# Crystals that contain sulfur: computed band gaps

For 17 crystals that contain sulfur, the band gaps were calculated with r2SCAN using GPAW. The values are given below. The crystal structures had been relaxed beforehand with PBE, a different method from the one used here. The mean atomic mass in the table is not a result of the calculations but follows directly from the formula.

```
crystal       structure  mean atomic mass (u)  band gap (eV)
Hg3TeSeS           P3m1                140.07          0.000
Sn3Te2S           P-3m1                107.23          0.000
SnPb2S4            Ama2                 94.48          2.024
NaBiS2             R-3m                 74.02          1.764
Cu2HgSnS4         I-42m                 71.83          0.000
ZrSbS2             Pmm2                 69.28          0.000
SrIn2S4            Cccm                 63.64          2.623
CeSO       half-Heusler                 62.73          1.267
GaCuSeS      I2_12_12_1                 61.08          0.693
GaIn3S6              R3                 60.65          0.688
Zn2SeS           P6_3mc                 60.45          1.924
Nb3S4            P6_3/m                 58.14          0.000
TiSnS4            I-4m2                 49.14          0.671
Ag2H2SO              Pm                 44.30          0.319
V4GaS8            F-43m                 40.77          0.000
MgZnS2            P-4m2                 38.45          3.119
NaVS2               R3m                 34.51          0.211
```

Although the mean atomic mass is nearly equal for SrIn2S4 (63.64 u) and CeSO (62.73 u), their band gap differs clearly: 2.623 eV against 1.267 eV. No clear relation between mean atomic mass and band gap is seen in this table.